**Crystals of 5 elements and their calculated Young's modulus and transverse speed of sound**

Gathered in the table are 8 crystals of 5 elements, together with their Young's modulus and transverse speed of sound as calculated with UPET 0.3.1 using PET-OMat-S. Only the mean atomic mass is independent of the calculations, being determined by the formula alone.

| crystal | structure | Young's modulus (GPa) | transverse speed of sound (km/s) | mean atomic mass (u) |
|---|---|---|---|---|
| Al2GaInSb3As | Pm | 67.3 | 2.382 | 84.8 |
| ZrHf4Ti2IrSi8 | Pm | 194.1 | 2.995 | 82.4 |
| AlGa2Cd3As3Se3 | Cm | 64.7 | 2.233 | 80.4 |
| Hf2Nb2PC2N | I4/mmm | 325.5 | 3.658 | 76.5 |
| Zn4Be2TeSe3S2 | Cm | 82.0 | 2.640 | 59.0 |
| ZrHfTi2Si6Ge2 | C2 | 210.8 | 3.824 | 56.6 |
| ScAlGa2In2N6 | Cm | 175.7 | 3.531 | 43.8 |
| ScZnAlSnN4 | Pm | 166.1 | 3.604 | 39.0 |

On the whole, the transverse speed of sound and the Young's modulus rise together: where the transverse speed of sound is higher, the Young's modulus is usually higher too. A counterexample is provided by ScZnAlSnN4, whose transverse speed of sound is higher than that of ZrHf4Ti2IrSi8 (3.604 km/s against 2.995 km/s) while its Young's modulus is lower (166.1 GPa against 194.1 GPa).

A similar transverse speed of sound does not guarantee a similar Young's modulus: Hf2Nb2PC2N and ScZnAlSnN4, with 3.658 km/s and 3.604 km/s, have Young's moduli of 325.5 GPa and 166.1 GPa. The 3 crystals that contain hafnium have a mean Young's modulus of 243.5 GPa, compared with 111.2 GPa for the remainder. AlGa2Cd3As3Se3 has the lowest Young's modulus in the table, 64.7 GPa, whereas that of Hf2Nb2PC2N, 325.5 GPa, is the highest.